Here are 11 point defects in crystals that contain zirconium, each with its maximum atomic spin moment and maximum gap near the Fermi level. The numbers come from calculations with PBE, run in SIESTA 5.4.2. These calculations start from structures relaxed with PBEsol.

```
crystal	crystal structure	defect	max. spin moment of an atom (μB)	max. gap near the Fermi level (eV)
Zr3PbO4F6	Fm-3m	Zr vacancy, cell of 27 atoms	0.830	2.696
Li4ZrO4	Cmcm	12.5% N	0.722	2.964
ZrTiPb2O6	P4mm	middle pair of Cl dopants, cell of 30 atoms	0.720	2.440
ZrTiO4	P2/c	Ti vacancy, cell of 35 atoms	0.709	2.247
ZrO2	P4_2/nmc	Zr vacancy, cell of 23 atoms	0.659	3.130
ZrHf3O8	Pmm2	Hf vacancy (site 1 of 2), cell of 23 atoms	0.626	3.678
ZrHfTiGeO8	I-4	H interstitial, cell of 25 atoms	0.422	3.054
BaZrP2O8	P-3m1	Si-doped, cell of 36 atoms	0.398	3.858
ZrHfSi2O8	I-4m2	Bi-doped, cell of 36 atoms	0.271	2.663
ZrHf2Si3N8	P1	N vacancy (site 8 of 8), cell of 27 atoms	0.271	1.115
Li2ZrWO6	R3	Li vacancy (6-fold site), cell of 39 atoms	0.111	3.048
```

The maximum gap near the Fermi level is largest for Si-doped BaZrP2O8 (3.858 eV) and smallest for the N vacancy in ZrHf2Si3N8 (1.115 eV). Sorting the crystals by maximum atomic spin moment does not sort them by maximum gap near the Fermi level in any recognisable way.